# Maximum lasting d-shell moment and maximum instantaneous d-shell moment of crystals of space group Pmn2_1, calculated values

The table lists the maximum lasting d-shell moment and maximum instantaneous d-shell moment of 9 crystals of space group Pmn2_1, calculated with PBEsol+DMFT in w2dynamics 1.1.5 on the bands of Quantum ESPRESSO 7.5. The calculations start from structures previously relaxed with r2SCAN. The DMFT results are for the paramagnetic state at 600 K. Mean atomic masses are obtained from the formula and are not results of the calculations.

| crystal | mean atomic mass (u) | max. lasting moment of a d shell (μB) | max. instantaneous moment of a d shell (μB) |
|---|---|---|---|
| HfNiSi2 | 73.3 | 0.02 | 0.97 |
| TiNiSiGe | 51.8 | 0.04 | 1.64 |
| NiPtSi2 | 77.5 | 0.04 | 0.98 |
| NiPtSiGe | 88.6 | 0.04 | 0.99 |
| CoPtSiGe | 88.7 | 0.09 | 1.36 |
| TiCoSiGe | 51.9 | 0.11 | 1.64 |
| TiPtSiGe | 85.9 | 0.13 | 1.63 |
| NbRuO4 | 43.0 | 0.35 | 1.38 |
| VWO4 | 49.8 | 1.86 | 2.18 |

A larger maximum lasting d-shell moment is, in most cases, accompanied by a larger maximum instantaneous d-shell moment. The trend does not hold for NbRuO4 and TiNiSiGe. Although the maximum lasting d-shell moment of NbRuO4 is larger (0.35 μB compared with 0.04 μB), its maximum instantaneous d-shell moment is smaller, at 1.38 μB against 1.64 μB. VWO4 has the largest maximum lasting d-shell moment in the table, and HfNiSi2 has the smallest maximum lasting d-shell moment. Such calculations leave open whether each crystal can be prepared. Some of them exist only on paper.